This table contains 15 point defects in crystals that contain oxygen. Their change in volume per atom, distance to the site's neighbours and gap between filled and empty levels were not taken from experiment but calculated with r2SCAN in the unnamed code.

| crystal | crystal structure | defect | change in volume (%) | mean distance to neighbours (Å) | gap between filled and empty levels (eV) |
|---|---|---|---|---|---|
| TiO2 | Pbcn | 6.25% Ga | 0.1 | 1.9834 | 0.00 |
| SnO2 | P4_2/mnm | Se-doped, cell of 24 atoms | 6.0 | 2.4552 | 0.83 |
| Mg3Zn2O5 | I4/mmm | Cd-doped, cell of 50 atoms | 1.7 | 2.2462 | 2.72 |
| NbInO4 | P2/c | Se-doped, cell of 24 atoms | 7.2 | 2.4669 | 2.73 |
| BaLa2PdO5 | P4/mbm | Se-doped, cell of 36 atoms | 4.0 | 2.3048 | 2.38 |
| TaInO4 | P2/c | 6.25% P | 5.3 | 2.4348 | 1.04 |
| ScTaO4 | P2/c | 25% Hf | 1.7 | 2.0867 | 0.00 |
| ScNbO4 | P2/c | 12.5% V | -1.1 | 1.9242 | 2.97 |
| LiLa2FeO6 | R-3 | Ir-doped, cell of 40 atoms | 2.1 | 1.9470 | 0.00 |
| ZnMoO4 | P2/c | S-doped, cell of 48 atoms | 2.8 | 2.3305 | 1.64 |
| LiTaO3 | R3c | 12.5% Te | 0.5 | 2.0346 | 0.00 |
| ZrHf3O8 | Amm2 | Nb-doped, cell of 24 atoms | -0.5 | 2.0050 | 0.39 |
| BaMoO4 | I4_1/a | Ti-doped, cell of 24 atoms | 0.6 | 1.8285 | 0.70 |
| CsIO3 | R3m | P-doped, cell of 45 atoms | 4.0 | 2.3641 | 0.93 |
| SrHfTiPbO6 | Pmm2 | Zr-doped, cell of 40 atoms | 0.4 | 2.0868 | 2.81 |

Among the listed crystals, the change in volume per atom of Se-doped NbInO4 is largest and that of ScNbO4 with 12.5% V is smallest, with 7.2 % and -1.1 % respectively. The change in volume per atom and the distance to the site's neighbours largely increase together: the larger the distance to the site's neighbours, the larger the change in volume per atom in most cases. An exception to this tendency is Zr-doped SrHfTiPbO6: its distance to the site's neighbours is larger than that of Ir-doped LiLa2FeO6 (2.0868 Å against 1.9470 Å), yet its change in volume per atom is smaller (0.4 % against 2.1 %).